**Estimated Vickers hardness, mean nearest-neighbour distance and elastic constant C11 in a set of crystals of space group P3m1 that contain arsenic**

Here are 19 crystals of space group P3m1 that contain arsenic. For each one the table gives the estimated Vickers hardness, mean nearest-neighbour distance and elastic constant C11. These are calculated values, from r2SCAN runs in the unnamed plane-wave code.

| crystal | estimated Vickers hardness (GPa) | mean nearest-neighbour distance (Å) | C11 (GPa) |
|---|---|---|---|
| In6Sb3As2P | 3.73 | 2.6935 | 86.93 |
| GaIn5SbAs5 | 4.11 | 2.6193 | 92.46 |
| In3AsPN | 4.41 | 2.3841 | 112.33 |
| GaIn2As3 | 4.91 | 2.5470 | 108.15 |
| Al2InSbAs2 | 5.05 | 2.5494 | 108.44 |
| GaInAs2 | 5.24 | 2.5060 | 109.49 |
| AlGa2In3As6 | 5.24 | 2.5235 | 112.69 |
| AlIn2AsP2 | 5.55 | 2.4794 | 125.04 |
| Al3GaIn2As6 | 5.69 | 2.4871 | 121.85 |
| Ga3InAs4 | 6.08 | 2.4768 | 124.04 |
| Al2InAs2P | 6.13 | 2.4394 | 135.06 |
| Ga2InAs2P | 6.19 | 2.4643 | 128.19 |
| Ga5InAs6 | 6.42 | 2.4708 | 129.68 |
| Ga4SbAs2P | 6.49 | 2.4499 | 129.27 |
| GaAlAs2 | 6.83 | 2.4537 | 140.68 |
| Al3AsPN | 6.84 | 2.1573 | 149.68 |
| Al2AsP | 7.07 | 2.4002 | 151.98 |
| Ga3As2P | 7.68 | 2.4046 | 153.40 |
| AlGa2AsP2 | 7.92 | 2.3804 | 162.92 |

On the whole, a crystal with a larger mean nearest-neighbour distance has a lower elastic constant C11. This is a tendency, not a law. Ga5InAs6 is an exception. Its mean nearest-neighbour distance is larger than that of In3AsPN (2.4708 Å against 2.3841 Å). Yet its elastic constant C11 is higher: 129.68 GPa against 112.33 GPa.